We calculated the density of states near the Fermi level, maximum shift of a host atom, outward shift of the neighbours and defect formation energy of 10 titanium vacancies in crystals that contain carbon with r2SCAN. The calculations were run in the unnamed plane-wave code. The results are in the table.

| crystal | crystal structure | defect | DOS within 0.4 eV of the Fermi level (states/eV per atom) | max. shift of a host atom (Å) | mean outward shift of neighbours (Å) | defect formation energy (eV) |
|---|---|---|---|---|---|---|
| HfTi3CN3 | R3m | Ti vacancy (site 1 of 3), +4.5% biaxial strain in the (0001) plane, cell of 31 atoms | 0.3 | 0.124 | 0.11 | 3.079 |
| Ti2C | Fd-3m | Ti vacancy, cell of 23 atoms | 0.6 | 0.081 | 0.08 | 3.835 |
| Hf3Ti3C2N4 | Cm | Ti vacancy (next to 2 C and 4 N), cell of 35 atoms | 0.2 | 0.173 | 0.11 | 3.986 |
| Hf2Ti4C3N3 | C2 | Ti vacancy (site 1 of 2), cell of 35 atoms | 0.2 | 0.159 | 0.11 | 5.275 |
| Ti3CN2 | C2/m | Ti vacancy (site 3 of 4), cell of 35 atoms | 0.3 | 0.106 | 0.07 | 5.276 |
| TiTaNb2C4 | P2/m | Ti vacancy, cell of 31 atoms | 0.3 | 0.087 | 0.07 | 5.741 |
| TiTaC2 | R-3m | Ti vacancy, cell of 27 atoms | 0.2 | 0.088 | 0.07 | 6.424 |
| Ti4Al2WC3 | R3m | Ti vacancy (site 1 of 4), cell of 39 atoms | 0.3 | 0.089 | 0.05 | 6.459 |
| TiNbC2 | P4/mmm | Ti vacancy, cell of 31 atoms | 0.3 | 0.094 | 0.09 | 6.614 |
| TiVC2 | P4/mmm | Ti vacancy, cell of 31 atoms | 0.4 | 0.044 | 0.02 | 7.058 |

The outward shift of the neighbours and the maximum shift of a host atom tend to rise together. A crystal with a larger outward shift of the neighbours usually has a larger maximum shift of a host atom too. Compare the Ti vacancy in Ti2C with the Ti vacancy in Ti4Al2WC3. The outward shift of the neighbours is larger for the Ti vacancy in Ti2C (0.08 Å) than for the Ti vacancy in Ti4Al2WC3 (0.05 Å). But the maximum shift of a host atom of the Ti vacancy in Ti2C (0.081 Å) is smaller than that of the Ti vacancy in Ti4Al2WC3 (0.089 Å). The mean maximum shift of a host atom is 0.152 Å for the 3 crystals that contain hafnium. It is 0.084 Å for the other crystals. Each defect is neutral. Its energy is for atoms taken from or given to the pure elements.